We calculated the density and mean nearest-neighbour distance for 12 crystals that contain germanium with r2SCAN in VASP 6.6.1, and the results are listed below. The mean atomic mass only depends on which atoms are in the formula, so it is not part of the calculated results. One caution: these calculations can't show whether every crystal here can be made. Some are only known on paper.

| crystal | mean atomic mass (u) | density (g/cm³) | mean nearest-neighbour distance (Å) |
|---|---|---|---|
| CoPt3Si3Ge (Pm) | 100.1 | 11.5 | 2.36 |
| Ni2PdPtGe4 (Pm) | 88.7 | 9.9 | 2.42 |
| TaNb3Si3Ge (Pm) | 77.1 | 7.9 | 2.58 |
| Ge2Bi2Te5 (Cm) | 133.5 | 6.6 | 2.85 |
| Nb2Ge2SnC (I-4m2) | 77.0 | 6.3 | 2.36 |
| Si5GePb2 (Cm) | 78.4 | 5.3 | 2.47 |
| SiGe4Sn (P2_1) | 72.9 | 5.0 | 2.45 |
| SiGe4Sn (P3m1) | 72.9 | 5.0 | 2.46 |
| MgGeSbAs (P-4) | 73.4 | 4.4 | 2.57 |
| Mg3Si2GeSb6 (P31m) | 77.7 | 4.1 | 2.63 |
| Sc2GeS4 (I-4m2) | 41.5 | 3.3 | 2.56 |
| GeSnO4 (P6_3mc) | 42.6 | 2.9 | 1.75 |

The highest density belongs to CoPt3Si3Ge (11.5 g/cm³), and the lowest to GeSnO4 (2.9 g/cm³). There is a tendency here: a higher mean atomic mass usually goes along with a higher density. Mg3Si2GeSb6 and SiGe4Sn (P2_1) go against this. With 77.7 u, Mg3Si2GeSb6 has the higher mean atomic mass (for SiGe4Sn (P2_1) it is 72.9 u), but the density of Mg3Si2GeSb6, 4.1 g/cm³, is lower than that of SiGe4Sn (P2_1), 5.0 g/cm³. You might expect the crystal with heavier atoms to be denser. For Mg3Si2GeSb6 and SiGe4Sn (P2_1) it goes the other way, because the atoms of Mg3Si2GeSb6 take up more room (31.2 Å³ against 24.0 Å³). Density is simply mean atomic mass divided by volume per atom, so the volume wins here. TaNb3Si3Ge and Mg3Si2GeSb6 have nearly the same mean atomic mass (77.1 u and 77.7 u), but clearly different values of the density: 7.9 g/cm³ and 4.1 g/cm³.